### Calculated minimum optical phonon frequency, density and electronic permittivity of crystals that contain calcium

For 18 crystals that contain calcium, the table shows minimum optical phonon frequency, density and electronic permittivity. These are results of PBEsol calculations run in VASP.

```
crystal             min. optical phonon at Γ (cm⁻¹)  density (g/cm³)  electronic relative permittivity
CaAl2S4 (I-4)                                113.70            2.396                               5.1
Ca2HN (P-3m1)                                182.01            2.501                               5.6
CaMgCl4 (P4/mmm)                             −97.17            2.540                               3.3
Rb2Ca2BrCl5 (Cmmm)                           −42.26            2.712                               2.8
Na2CaSe2 (Ibam)                              −77.44            2.740                               4.2
Ca2AsCl (R-3m)                                83.93            3.068                               6.1
CaMg3Se4 (Cm)                                 39.30            3.176                               4.6
Rb2Ca2SbAs (P4mm)                             41.61            3.354                               6.2
CaMgAl4O8 (F-43m)                            236.90            3.498                               3.3
CaSc2TiO6 (Imm2)                              83.38            3.780                               4.7
SrCaF4 (R-3m)                                115.18            3.849                               2.3
Ca2ZrO4 (I4/mmm)                            −138.85            3.921                               4.3
CaTiO3 (R3m)                                  18.36            3.928                               5.8
CaTiO3 (I4/mcm)                             −102.68            4.071                               6.4
CaMgGe2O6 (R-3)                              151.96            4.132                               3.3
Ca2ZrTiO6 (Fm-3m)                           −224.50            4.181                               5.4
CaZnO2 (P-4m2)                               184.32            4.396                               4.6
CaPbO2 (Pmma)                                 72.90            7.292                               7.2
```

At the top of the range in minimum optical phonon frequency stands CaMgAl4O8, with 236.90 cm⁻¹. At the bottom stands Ca2ZrTiO6, with −224.50 cm⁻¹. No clear pattern links the electronic permittivity to the minimum optical phonon frequency among these crystals. The minimum optical phonon frequency hardly differs between CaAl2S4 and SrCaF4, 113.70 cm⁻¹ and 115.18 cm⁻¹. Their electronic permittivity does: 5.1 and 2.3. A negative frequency here stands for an imaginary mode. Its presence means the structure is unstable as given.